Point defects in crystals that contain indium and their change in volume per atom and distance to the site's neighbours

The table lists change in volume per atom and distance to the site's neighbours for 13 point defects in crystals that contain indium. All values were calculated with PET-OMat-S in UPET.

| crystal | crystal structure | defect | change in volume (%) | mean distance to neighbours (Å) |
|---|---|---|---|---|
| Ga3InAs4 | R3m | Si-doped, cell of 32 atoms | -0.002 | 2.464 |
| MgInBr3 | Pnma | 4.17% Te | 1.040 | 2.872 |
| Ga3InSb4 | P-43m | Ge-doped, cell of 32 atoms | -0.639 | 2.719 |
| Ga2InN3 | P3m1 | 8.33% Ge | -0.301 | 1.932 |
| GaInCu2O4 | P-6m2 | N-doped, cell of 48 atoms | 0.126 | 1.797 |
| CaIn2 | P6_3/mmc | 8.33% Ag | -1.727 | 3.213 |
| Ga3InP4 | Amm2 | Mg-doped, cell of 32 atoms | -0.421 | 2.476 |
| Ga5In3N8 | P3m1 | 11.1% Zn | -1.176 | 2.034 |
| InAs | wurtzite | 5.56% Si | -1.339 | 2.451 |
| InN | wurtzite | 12.5% Mn | -3.004 | 2.008 |
| GaIn5P6 | P3m1 | 20% Sn | 1.527 | 2.567 |
| AlIn2Sb3 | Cm | 8.33% Ti | -0.735 | 2.739 |
| In4As3P | Amm2 | 16.7% Sn | 3.156 | 2.785 |

In this table, change in volume per atom and distance to the site's neighbours show no clear relation. Averaged over the 3 crystals that contain nitrogen, the distance to the site's neighbours is 1.991 Å. The remaining crystals average 2.608 Å. Distance to the site's neighbours ranges from 1.797 Å for N-doped GaInCu2O4 up to 3.213 Å for CaIn2 with 8.33% Ag.